Calculated effective electron mass and minimum direct gap of single layers

In this round I calculated effective electron mass and minimum direct gap for 9 single layers using GPAW with local orbitals with PBEsol, and I list the values here.

| crystal | electron mass (mₑ) | minimum direct gap (eV) |
|---|---|---|
| ZnGeCl6 | 2.9 | 2.60 |
| CdS | 0.5 | 2.21 |
| Sb4Se5S | 0.3 | 1.10 |
| W2MoTe6 | 0.4 | 1.15 |
| Sc5SbSe9 | 0.6 | 1.18 |
| Sn2TeSe | 0.1 | 0.57 |
| PbS | 0.1 | 1.57 |
| Bi5SbSe9 | 0.1 | 0.96 |
| W2MoS6 | 0.4 | 1.88 |

I see a general tendency for a larger minimum direct gap to go with a larger effective electron mass. The trend does not hold for PbS and Sb4Se5S. Although the minimum direct gap of PbS is larger (1.57 eV compared with 1.10 eV), its effective electron mass of 0.1 mₑ is smaller than the 0.3 mₑ of Sb4Se5S. The same kind of exception appears for W2MoS6 and Sc5SbSe9. With 1.88 eV, the minimum direct gap of W2MoS6 is larger than the 1.18 eV of Sc5SbSe9, yet the effective electron mass of W2MoS6, 0.4 mₑ, is smaller than that of Sc5SbSe9, 0.6 mₑ. Among the crystals that contain selenium, 4 in all, the minimum direct gap averages 0.95 eV, against 1.88 eV for the others.